PBE calculations in VASP give the gap between filled and empty levels and defect formation energy of the 8 point defects in crystals that contain arsenic listed here.

| crystal | crystal structure | defect | gap between filled and empty levels (eV) | defect formation energy (eV) |
|---|---|---|---|---|
| Al3As2P | P3m1 | P-on-As antisite (site 1 of 2), cell of 54 atoms | 1.431 | -0.284 |
| AlIn2As3 | Imm2 | In-on-Al antisite, cell of 30 atoms | 0.091 | 0.526 |
| AgBiAsI | R3m | I-on-Bi antisite, cell of 28 atoms | 0.164 | 0.548 |
| Al2In2AsP3 | Amm2 | In-on-Al antisite (next to 4 P), cell of 32 atoms | 1.186 | 0.668 |
| AlGa2Sb2As | Cm | Ga vacancy (next to 1 As and 3 Sb), cell of 35 atoms | 0.000 | 2.195 |
| In2AsP | R3m | As vacancy (site 1 of 2), cell of 31 atoms | 0.000 | 2.238 |
| Al3GaSb3As | R3m | Sb vacancy (next to 1 Al and 3 Ga), cell of 31 atoms | 0.000 | 2.640 |
| AlGa2As2P | I-4m2 | Ga vacancy, +2% biaxial strain in the (001) plane, cell of 29 atoms | 0.000 | 3.909 |

The mean gap between filled and empty levels is 0.654 eV among the 4 crystals that contain phosphorus and 0.064 eV among the rest. A larger gap between filled and empty levels tends to go with a lower defect formation energy. The In-on-Al antisite in Al2In2AsP3 and the In-on-Al antisite in AlIn2As3 run against this: the In-on-Al antisite in Al2In2AsP3 has the larger gap between filled and empty levels (1.186 eV against 0.091 eV), yet its defect formation energy is higher (0.668 eV against 0.526 eV). Defect energies are for neutral defects, with atoms exchanged with the pure elements.